Calculated values of the distance to the site's neighbours, change in volume per atom and maximum gap near the Fermi level for 9 point defects in crystals that contain lead are summarized below. The calculations used PBE as implemented in VASP.

\begin{tabular}{lrrrrr}
\hline
crystal & crystal structure & defect & mean distance to neighbours (Å) & change in volume (\%) & max. gap near the Fermi level (eV) \\
\hline
SnPb2O4 & P4\_2/mbc & Al-doped, cell of 28 atoms & 1.982 & -4.17 & 2.2 \\
SiPbC2 & P3m1 & 8.33\% Ga & 2.035 & -1.99 & 0.4 \\
Pb6SeS5 & P-3m1 & 5.56\% Cu & 2.789 & -1.11 & 0.7 \\
Pb5Te4Se & Fmmm & Ag-doped, cell of 30 atoms & 3.150 & -0.54 & 0.8 \\
PbTe & rock salt & Sb-doped, cell of 32 atoms & 3.229 & -0.51 & 0.6 \\
PbS & I4/mmm & 6.25\% Sb, −0.5\% biaxial strain in the (001) plane & 2.881 & -0.23 & 0.4 \\
Na6PbO5 & I4mm & 5.56\% Cd & 2.228 & 2.03 & 0.7 \\
Ag2PbO2 & C2/c & 25\% Mg & 2.036 & 2.11 & 1.1 \\
SrTi2PbO6 & Pmm2 & 16.7\% N & 1.973 & 2.65 & 0.9 \\
\hline
\end{tabular}

Sorting the crystals by maximum gap near the Fermi level does not bring any clear order into their changes in volume per atom. The values of the change in volume per atom span a range between Al-doped SnPb2O4, at −4.17 %, and SrTi2PbO6 with 16.7% N, at 2.65 %.